Calculated Poisson's ratio and elastic constant C44 for crystals that contain manganese

The table lists Poisson's ratio and elastic constant C44 for 12 crystals that contain manganese, calculated with SevenNet-0 in SevenNet.

```
crystal         structure  Poisson's ratio  C44 (GPa)
ZrMn2         cubic Laves             0.45         14
Ti2V2Mn2FeCo         P4mm             0.43         19
Nb2Mn               P-3m1             0.41         32
Mn2Al2SiGe         P4/nmm             0.41          8
MnNi            CsCl type             0.41         55
MnFe2NiPt2         P4/mmm             0.40         58
ErMn2AlAs            I4mm             0.35         32
TiMnO3                R-3             0.35         39
MnCoO3                R-3             0.34         40
SrMnNiAs2           I-4m2             0.31         25
Mn2FePt            P4/mmm             0.28        108
Mn2FeCo            P4/mmm             0.24        147
```

The elastic constant C44 is highest for Mn2FeCo, at 147 GPa, and lowest for Mn2Al2SiGe, at 8 GPa. In most cases, the Poisson's ratio decreases as the elastic constant C44 increases. An exception: the elastic constant C44 of MnNi is higher than that of SrMnNiAs2 (55 GPa against 25 GPa), whereas its Poisson's ratio is higher (0.41 against 0.31). The mean elastic constant C44 is 83 GPa for the 4 crystals that contain iron and 31 GPa for the remainder.